Results for crystals of space group Cmmm that contain silver: density of states near the Fermi level, mean nearest-neighbour distance and formation energy

This table holds calculated density of states near the Fermi level, mean nearest-neighbour distance and formation energy for 13 crystals of space group Cmmm that contain silver, obtained with r2SCAN in VASP 6.6.1.

```
crystal     DOS within 0.2 eV of the Fermi level (states/eV per atom)  mean nearest-neighbour distance (Å)  formation energy (eV/atom)
Al3Ag                                                             0.3                                 2.83                        0.02
AgBi3                                                             0.5                                 3.31                        0.28
AlAg                                                              0.2                                 2.72                        0.04
In3Ag                                                             0.4                                 3.11                        0.05
AgIr                                                              1.1                                 2.72                        0.40
Al4CuAgPt2                                                        0.2                                 2.62                       −0.57
In3Ni2Ag                                                          0.5                                 2.66                       −0.14
TaAg                                                              0.6                                 2.74                        0.38
KTa2AgS6                                                          0.2                                 2.52                       −0.86
Ag2PbPBr                                                          0.3                                 2.59                        0.02
LiTa2AgS6                                                         0.2                                 2.49                       −0.81
AgSn3                                                             0.4                                 3.23                        0.24
Ga3Ag                                                             0.3                                 2.83                        0.11
```

Crystals with a higher density of states near the Fermi level mostly had a higher formation energy as well. This did not hold for In3Ni2Ag and Ga3Ag. In3Ni2Ag had a higher density of states near the Fermi level (0.5 states/eV per atom, against 0.3 states/eV per atom for Ga3Ag), and yet its formation energy was lower: −0.14 eV/atom against 0.11 eV/atom. These results did not establish that all the crystals can be made, and some of them exist only on paper.